### The band gap and formation energy of crystals of space group C2/c

Using PBE in Quantum ESPRESSO 7.5, the band gap and formation energy were calculated for 8 crystals of space group C2/c, and these values make up the table below.

```
crystal   band gap (eV)  formation energy (eV/atom)
Zr2HfCN2           0.00                      −1.535
Co2Ir              0.00                       0.017
ScAuO3             1.07                      −1.712
Cs3GaP2            1.13                      −0.405
GaAuO3             1.31                      −0.805
ScInN2             1.56                      −0.764
Li2CO3             5.10                      −1.940
CO2                6.95                      −0.745
```

If the table is split into the 3 crystals that contain carbon and the others, the mean band gap is 4.02 eV for the first group and 1.01 eV for the second. The band gap does not follow the formation energy in any obvious pattern across this set of crystals.

With PBE, calculated band gaps usually come out smaller than measured values.